Exercise: comparing mean nearest-neighbour distance and density across crystals with the half-Heusler structure that contain antimony

We start from a table of 7 crystals with the half-Heusler structure that contain antimony. The columns give the mean nearest-neighbour distance and density, which were obtained from LAK calculations run in VASP. Note the difference in kind here: the mean atomic mass comes from the formula alone, not from the calculations.

| crystal | mean nearest-neighbour distance (Å) | density (g/cm³) | mean atomic mass (u) |
|---|---|---|---|
| LuPtSb | 2.85 | 11.518 | 163.94 |
| MgPdSb | 2.77 | 6.428 | 84.16 |
| MgPtSb | 2.75 | 8.879 | 113.72 |
| LuNiSb | 2.73 | 9.415 | 118.47 |
| MgCuSb | 2.71 | 5.676 | 69.87 |
| ScNiSb | 2.67 | 6.404 | 75.14 |
| TiCoSb | 2.56 | 7.306 | 76.19 |

Of all the crystals listed, LuPtSb has the largest mean nearest-neighbour distance, 2.85 Å, while TiCoSb has the smallest, 2.56 Å. Now compare mean nearest-neighbour distance with mean atomic mass. On the whole, the crystals with a larger mean nearest-neighbour distance are also the ones whose mean atomic mass is higher.

A departure from this is found for MgPdSb and LuNiSb. Although the mean nearest-neighbour distance of MgPdSb is larger (2.77 Å versus 2.73 Å), its mean atomic mass is lower (84.16 u versus 118.47 u). MgCuSb and TiCoSb also go against the tendency. The mean nearest-neighbour distance of MgCuSb is larger (2.71 Å versus 2.56 Å), and still the mean atomic mass of MgCuSb, at 69.87 u, is lower than that of TiCoSb, at 76.19 u.